# The ionisation energy and mean nearest-neighbour distance of films with (010) faces

For 15 films with (010) faces, the table gives the ionisation energy and mean nearest-neighbour distance as calculated with r2SCAN. The calculations were run in the unnamed code.

| crystal | crystal structure | film | ionisation energy (eV) | mean nearest-neighbour distance (Å) |
|---|---|---|---|---|
| SiGeO4(010) | P2_1/c | 6.6 Å | 8.9 | 1.7531 |
| CuPbAsO4(010) | P-1 | 11.4 Å | 5.6 | 1.8067 |
| LiCoF4(010) | P2_1/c | 4.8 Å | 8.3 | 1.8242 |
| SnSiO4(010) | Cmmm | 13.0 Å | 7.6 | 1.8422 |
| MgSc2GeO6(010) | P2_1/c | 5.3 Å | 6.6 | 1.8863 |
| BaZnF4(010) | Cmc2_1 | 7.3 Å | 7.6 | 2.0958 |
| OsP2(010) | Pnnm | 11.8 Å | 5.6 | 2.2541 |
| AlGaInP3(010) | Imm2 | 4.0 Å | 5.7 | 2.3222 |
| Al2Ga2AsP3(010) | Cm | 5.9 Å | 5.7 | 2.3487 |
| GaIn3P4(010) | Cm | 4.1 Å | 5.7 | 2.3953 |
| Mg2CdSeS2(010) | Cmc2_1 | 10.7 Å | 6.4 | 2.4368 |
| In3BiS6(010) | P2_1/m | 3.9 Å | 6.4 | 2.4499 |
| Ga3Sb2P(010) | Imm2 | 12.5 Å | 4.7 | 2.4584 |
| ZnCdTe2(010) | Cm | 6.6 Å | 5.5 | 2.6580 |
| TlAgSe(010) | Pnma | 11.5 Å | 5.0 | 2.7704 |

The two ends of the ionisation energy column are SiGeO4(010), whose value of 8.9 eV is the highest, and Ga3Sb2P(010), whose value of 4.7 eV is the lowest. Across most of the table, the crystals with a larger mean nearest-neighbour distance are the ones with a lower ionisation energy. One exception is Mg2CdSeS2(010) compared with CuPbAsO4(010): its mean nearest-neighbour distance is larger, 2.4368 Å against 1.8067 Å, but its ionisation energy of 6.4 eV is higher than the 5.6 eV of CuPbAsO4(010). Compare CuPbAsO4(010) and LiCoF4(010): the mean nearest-neighbour distance is nearly equal (1.8067 Å and 1.8242 Å), yet the ionisation energy differs clearly (5.6 eV and 8.3 eV).